Calculated values (PBEsol, VASP) of the density and volume per atom for 7 crystals that contain hafnium follow. The formula alone determines the mean atomic mass given in the table.

| crystal | structure | density (g/cm³) | mean atomic mass (u) | volume per atom (Å³) |
|---|---|---|---|---|
| HfH2 | I4/mmm | 11.8 | 60 | 8.4 |
| HfO2 | P-43m | 10.9 | 70 | 10.7 |
| HfTaN2 | R-3m | 14.8 | 97 | 10.9 |
| ScHf | WC type | 8.3 | 112 | 22.2 |
| Hf2N | P-31m | 13.8 | 124 | 14.9 |
| HfGe | CsCl type | 11.6 | 126 | 18.0 |
| YHf3 | Cu3Au type | 11.2 | 156 | 23.1 |

Crystals with a larger volume per atom mostly have a higher mean atomic mass as well. ScHf goes against this: its volume per atom is larger than that of Hf2N (22.2 Å³ against 14.9 Å³), yet its mean atomic mass is lower (112 u against 124 u).